Calculated formation energy, density and mean nearest-neighbour distance for crystals that contain silver

The table below lists formation energy, density and mean nearest-neighbour distance for 11 crystals that contain silver. All values are calculated, using PET-OMAD-S+D3(BJ) in UPET 0.3.1.

```
crystal     structure  formation energy (eV/atom)  density (g/cm³)  mean nearest-neighbour distance (Å)
Li5AgCl6         C2/m                       -1.71              3.0                                2.501
Cs2AgSbCl6      Fm-3m                       -1.42              4.1                                2.820
Na2LuAgI6       Fm-3m                       -1.08              4.8                                3.110
AgGaS2          I-42d                       -0.57              4.9                                2.320
Ag3PS4         Pmn2_1                       -0.24              5.1                                2.205
Rb2LuAgI6       Fm-3m                       -1.35              5.2                                3.124
Cs2LuAgI6       Fm-3m                       -1.43              5.6                                3.132
Ca3Ag3AsP2      P-62m                       -0.86              5.7                                2.697
InCd2AgSe4      I-42m                       -0.38              5.9                                2.584
GaAg2BSe4         I-4                       -0.19              6.1                                2.228
AgCl        rock salt                       -0.43              6.2                                2.684
```

Formation energy and mean nearest-neighbour distance tend to go opposite ways. Where the formation energy is higher, the mean nearest-neighbour distance is usually smaller. Na2LuAgI6 and Li5AgCl6 go against this. Na2LuAgI6 has the higher formation energy of the two (-1.08 eV/atom against -1.71 eV/atom), but its mean nearest-neighbour distance is larger: 3.110 Å against 2.501 Å.

Li5AgCl6 has the lowest formation energy here, -1.71 eV/atom. At the other end is GaAg2BSe4, with -0.19 eV/atom. Group the crystals by whether they contain lutetium. The 3 that do have a mean formation energy of -1.29 eV/atom. The others come to -0.72 eV/atom.